### A table of crystals that contain silver and their formation energy, shear modulus and elastic constant C12

We calculated the formation energy, shear modulus and elastic constant C12 of 10 crystals that contain silver. The method was PET-OMat-S, and the program was UPET. The results fill the table below.

\begin{tabular}{lrrr}
\hline
crystal & formation energy (eV/atom) & shear modulus (GPa) & C12 (GPa) \\
\hline
AgPt7 (Fm-3m) & -0.008 & 55.5 & 201.46 \\
Co2AgRh (P3m1) & 0.190 & 64.5 & 126.51 \\
Al2NiAg (Heusler) & -0.262 & 35.2 & 117.55 \\
Cu4AgS4 (P-3m1) & -0.160 & 14.1 & 91.76 \\
MgAgP (P-62m) & -0.287 & 18.9 & 79.42 \\
ScAlCdAg (F-43m) & -0.219 & 24.1 & 67.80 \\
Li2AgP (P6\_3/mmc) & -0.511 & 31.4 & 60.50 \\
CdCuAgSnSe4 (I-4) & -0.360 & 15.9 & 43.57 \\
CoAg2SiTe4 (I-4) & -0.030 & 13.0 & 38.65 \\
Li4InAgGe2 (R-3m) & -0.263 & 12.8 & 29.31 \\
\hline
\end{tabular}

As a rule, the elastic constant C12 goes up with the shear modulus. It is a tendency, not a law. The tendency does not hold for Li2AgP and Cu4AgS4. With 31.4 GPa against 14.1 GPa, Li2AgP has the higher shear modulus, but with 60.50 GPa against 91.76 GPa, its elastic constant C12 is lower. The shear modulus ranges from 12.8 GPa for Li4InAgGe2 up to 64.5 GPa for Co2AgRh.